## Calculated work function and mean nearest-neighbour distance of films with (11-20) faces that contain arsenic

Listed are 11 films with (11-20) faces that contain arsenic and their work function and mean nearest-neighbour distance. The calculations used PBE and were carried out in VASP.

| crystal | crystal structure | film | work function (eV) | mean nearest-neighbour distance (Å) |
|---|---|---|---|---|
| AlBSbAs(11-20) | R3m | 5.8 Å | 4.92 | 2.1954 |
| CoNiAs2(11-20) | P-3m1 | 3.6 Å | 4.80 | 2.3196 |
| PtAs2(11-20) | CdI2 type | 9.0 Å | 4.76 | 2.4909 |
| TiAs(11-20) | P6_3/mmc | 3.6 Å | 4.81 | 2.5076 |
| NaCuAs(11-20) | P6_3/mmc | 4.1 Å | 4.57 | 2.5109 |
| TaNbAsP(11-20) | P3m1 | 10.1 Å | 4.12 | 2.5212 |
| Al2BiAs(11-20) | R3m | 6.4 Å | 4.73 | 2.5531 |
| SrPtAs(11-20) | P6_3/mmc | 8.6 Å | 3.64 | 2.6697 |
| Cd3Sn3Sb4As2(11-20) | – | 7 Å, As at the surface | 4.77 | 2.7329 |
| In2SbAs(11-20) | R-3m | 8.3 Å | 4.56 | 2.8126 |
| LuYBiAs(11-20) | R3m | 8.4 Å | 3.93 | 2.8565 |

The mean nearest-neighbour distance is largest for LuYBiAs(11-20), at 2.8565 Å, and smallest for AlBSbAs(11-20), at 2.1954 Å. In most pairs of crystals, the one with the larger mean nearest-neighbour distance has the smaller work function. Not every crystal fits. Cd3Sn3Sb4As2(11-20) has the larger mean nearest-neighbour distance (2.7329 Å, against 2.5109 Å for NaCuAs(11-20)) but the larger work function (4.77 eV, against 4.57 eV).